The following effective electron mass and band gap values were obtained from VASP calculations with PBE+D3(BJ). The set comprised 11 crystals that contain aluminium.

| crystal | electron mass (mₑ) | band gap (eV) |
|---|---|---|
| AlB7N8 (Fmm2) | 0.933 | 3.61 |
| AlB4N5 (Fmm2) | 0.787 | 2.65 |
| AlIn2B3N6 (P-6) | 0.702 | 2.05 |
| Al8Te4Se3S (P3m1) | 0.548 | 0.88 |
| Al4SeS3 (P-3m1) | 0.541 | 1.29 |
| Al2SbAsO8 (P222) | 0.503 | 2.50 |
| AlGa2B3As3N3 (P-62m) | 0.273 | 0.54 |
| AlB7P8 (Fmm2) | 0.272 | 0.42 |
| AlGa2N3 (P-6m2) | 0.217 | 1.54 |
| AlSb (wurtzite) | 0.155 | 1.02 |
| AlGa3Te2Se2 (Cm) | 0.132 | 0.47 |

- A larger effective electron mass mostly went together with a larger band gap.
- Against the tendency, Al8Te4Se3S shows a larger effective electron mass than AlGa2N3 (0.548 mₑ vs. 0.217 mₑ), while its band gap is smaller (0.88 eV vs. 1.54 eV).
- The largest band gap in the table belonged to AlB7N8, at 3.61 eV, and the smallest to AlB7P8, at 0.42 eV.